Crystals that contain platinum and their calculated density and transverse speed of sound

Listed below are the calculated density and transverse speed of sound of 10 crystals that contain platinum. All values come from PET-OMat-S calculations carried out in UPET 0.3.1.

```
crystal,density (g/cm³),transverse speed of sound (km/s)
Li4Pt (Im-3m),3.8,2.0
NiPt3Si4 (Pm),10.8,2.4
Co2Ni5Pt (I4/mmm),10.9,3.0
NiPtIr2Si4 (Pm),11.0,2.8
CePt (CsCl type),12.2,1.0
CoNi2Pt (Cmmm),12.6,2.8
Mn3Fe2Ni4Pt3 (Pm),12.6,2.9
Al2Ni3Pt3 (Fmmm),12.8,2.6
CuAgPt (P3m1),13.5,2.0
NiPt2Ru (P4/mmm),16.0,2.5
```

The transverse speed of sound ranges from 1.0 km/s for CePt to 3.0 km/s for Co2Ni5Pt. Knowing the density of a crystal in this table gives no clear indication of its transverse speed of sound. Averaged over the 7 crystals that contain nickel, the transverse speed of sound is 2.7 km/s. For the remaining crystals the mean is 1.7 km/s.